## Table of crystals of space group P-3m1 with Fermi velocities

We calculate Fermi velocities for 8 crystals of space group P-3m1 with PBEsol, running Elk 10.4.9, and list the results below. Before these calculations, another method, PBE, relaxes the crystal structures. Mean atomic mass needs no calculation. The formula fixes it.

```
crystal,mean Fermi velocity (×10⁵ m/s),mean atomic mass (u)
WMoN2,7.2,77.0
TaMoN2,6.1,76.2
ZrTaN2,4.8,75.0
HfTaN2,4.8,96.9
TaNbN2,4.4,75.5
TaCrN2,3.7,65.2
ZrMoN2,3.5,53.8
TiTaN2,3.4,64.2
```

For the Fermi velocity, WMoN2 leads the table with 7.2 ×10⁵ m/s, and TiTaN2 comes last with 3.4 ×10⁵ m/s. The table shows the Fermi velocity mostly following the mean atomic mass: higher mean atomic mass, higher Fermi velocity. Not every pair follows the pattern. For HfTaN2 and TaMoN2, the mean atomic masses are 96.9 u and 76.2 u, so HfTaN2 has the higher mean atomic mass, yet the Fermi velocities are 4.8 ×10⁵ m/s and 6.1 ×10⁵ m/s, and the Fermi velocity of HfTaN2 is the lower one. TaMoN2 and TaNbN2 have nearly the same mean atomic mass (76.2 u and 75.5 u), but their Fermi velocity differs clearly: 6.1 ×10⁵ m/s against 4.4 ×10⁵ m/s. For the 3 entries that contain molybdenum, the mean Fermi velocity comes to 5.6 ×10⁵ m/s. The other entries give 4.2 ×10⁵ m/s.